The table lists volume per atom and density for 8 crystals of space group Fmmm, calculated with PBE in CP2K. The column for mean atomic mass is taken from the formula, not from the calculations.

```
crystal      volume per atom (Å³)  density (g/cm³)  mean atomic mass (u)
SiGeO4                       19.8              2.3                 27.45
SrCa3As2H2                   23.6              3.2                 44.96
Hf2Te2H3F                    22.0              6.0                 79.28
Al3W2                        15.6              9.6                 89.73
W2Si3                        14.6             10.3                 90.39
Hf3TiSi2Ge2                  17.8              9.2                 98.10
Cs2Pd3Se4                    31.3              5.3                100.11
Ti2W3                        16.1             13.3                129.45
```

The volume per atom and the density tend to move in opposite directions: a larger volume per atom usually comes with a lower density. An exception appears with Cs2Pd3Se4 (volume per atom 31.3 Å³, density 5.3 g/cm³) and SiGeO4 (volume per atom 19.8 Å³, density 2.3 g/cm³): the crystal with the larger volume per atom, Cs2Pd3Se4, has the higher density. For Cs2Pd3Se4 the mean atomic mass is 100.11 u, and for SiGeO4 it is 27.45 u. This is why Cs2Pd3Se4 ends up denser, even with the larger volume per atom.